### Outward shift of the neighbours, maximum shift of a host atom and defect formation energy of point defects in crystals that contain thallium

All entries are calculated values: the outward shift of the neighbours, maximum shift of a host atom and defect formation energy of 14 point defects in crystals that contain thallium, computed with MACE-MPA-0 using MACE.

| crystal | crystal structure | defect | mean outward shift of neighbours (Å) | max. shift of a host atom (Å) | defect formation energy (eV) |
|---|---|---|---|---|---|
| Tl2SnAs2S6 | P-3 | S-on-Tl antisite, cell of 33 atoms | -0.01 | 0.43 | 1.67 |
| Y3TlP4 | Pm-3m | P vacancy (next to 6 Y), cell of 31 atoms | 0.11 | 0.11 | 2.56 |
| TlBiS2 | R-3m | S-on-Bi antisite, cell of 28 atoms | -0.10 | 0.50 | 2.77 |
| Ba2LaTlCu2O7 | Pmm2 | O vacancy (site 1 of 4), cell of 25 atoms | 0.04 | 0.17 | 2.72 |
| CaTl | CsCl type | Tl vacancy, cell of 31 atoms | -0.02 | 0.02 | 1.11 |
| Tl2Pt10AsP | Pmmm | P-on-Pt antisite (site 4 of 5), cell of 28 atoms | 0.25 | 0.25 | 1.07 |
| Tl3AsSe3 | R3m | Se-on-As antisite, cell of 28 atoms | 0.04 | 0.09 | 0.91 |
| LaTlSe2 | R-3m | Se-on-Tl antisite, cell of 28 atoms | 0.03 | 0.03 | 3.29 |
| TlGeI3 | Cmcm | Ge-on-I antisite (site 2 of 2), cell of 30 atoms | -0.22 | 0.73 | 2.60 |
| Tl3ICl2 | P-6m2 | I vacancy, cell of 23 atoms | 0.04 | 0.31 | 1.52 |
| Tl3Br2Cl | P-6m2 | Cl vacancy, −2.4% biaxial strain in the (0001) plane, cell of 23 atoms | -0.02 | 0.35 | 2.15 |
| Ti5TlSe8 | C2/m | Ti vacancy (site 2 of 3), cell of 27 atoms | -0.05 | 0.73 | 2.18 |
| Tl2HgSiTe4 | I-42m | Si vacancy, cell of 31 atoms | 0.67 | 0.99 | 1.78 |
| NaTlO2 | R-3m | Na vacancy, cell of 27 atoms | 0.12 | 0.13 | 3.04 |

With 3.29 eV, the Se-on-Tl antisite in LaTlSe2 has the highest defect formation energy of all entries, whereas the defect formation energy of the Se-on-As antisite in Tl3AsSe3, 0.91 eV, is the lowest. Defect formation energy and outward shift of the neighbours do not appear to be related in any clear way here. Defect energies are for neutral defects, with atoms exchanged with the pure elements.